Calculated electron affinity, minimum direct gap and surface energy of films that contain selenium

The table lists the electron affinity, minimum direct gap and surface energy of 16 films that contain selenium. All values were calculated with PBEsol in VASP.

| crystal | crystal structure | film | electron affinity (eV) | minimum direct gap (eV) | surface energy (J/m²) |
|---|---|---|---|---|---|
| GeSe2(110) | I-42d | 10.2 Å | 4.69 | 1.40 | 0.5 |
| NaInSe2(11-20) | R-3m | 7.9 Å | 3.65 | 1.81 | 0.3 |
| CdSe2O5(001) | C2/c | 10.4 Å | 3.48 | 3.28 | 0.2 |
| Bi2SeO2(101) | I4/mmm | 11.1 Å | 3.28 | 1.44 | 0.5 |
| Hg5Te3Se2(11-20) | R3m | 6.8 Å | 4.37 | 0.68 | 0.2 |
| CsBSe3(001) | P2_1/c | 11.8 Å | 3.09 | 1.54 | 0.3 |
| Ge2TeSe(11-20) | R3m | 8.2 Å | 4.15 | 0.70 | 0.3 |
| Hg5Se2S3(11-20) | R3m | 4.2 Å | 4.10 | 1.30 | 0.2 |
| Hg2SeS(010) | Cm | 8.5 Å | 4.65 | 0.91 | 0.2 |
| Na4SeS(101) | P4/mmm | 11.5 Å | 1.82 | 2.20 | 0.3 |
| Bi2Se3(100) | Pnma | 17.5 Å | 4.34 | 1.00 | 0.1 |
| Pb6TeSe2S3(100) | C2/m | 12.8 Å | 3.68 | 0.85 | 0.4 |
| Ge2SnSe3(010) | Cm | 4.0 Å | 3.88 | 1.41 | 0.2 |
| MgZnSe2(10-10) | P6_3mc | 7.1 Å | 4.34 | 1.58 | 0.5 |
| Cd3Se2S(010) | Imm2 | 12.7 Å | 4.55 | 1.23 | 0.3 |
| SrSe(110) | rock salt | 11.0 Å | 2.40 | 1.63 | 0.8 |

Of all the crystals, CdSe2O5(001) has the largest minimum direct gap. It is 3.28 eV. At the other end stands Hg5Te3Se2(11-20), with 0.68 eV. The electron affinity and the minimum direct gap mostly move in opposite ways. A crystal with a larger electron affinity usually has a smaller minimum direct gap. The trend has exceptions. One is GeSe2(110). Its electron affinity is 4.69 eV, above the 4.15 eV of Ge2TeSe(11-20). But its minimum direct gap, 1.40 eV, is larger than the 0.70 eV of Ge2TeSe(11-20). Now group the crystals. Those that contain tellurium number 3. Their minimum direct gap averages 0.74 eV, against 1.59 eV for the others.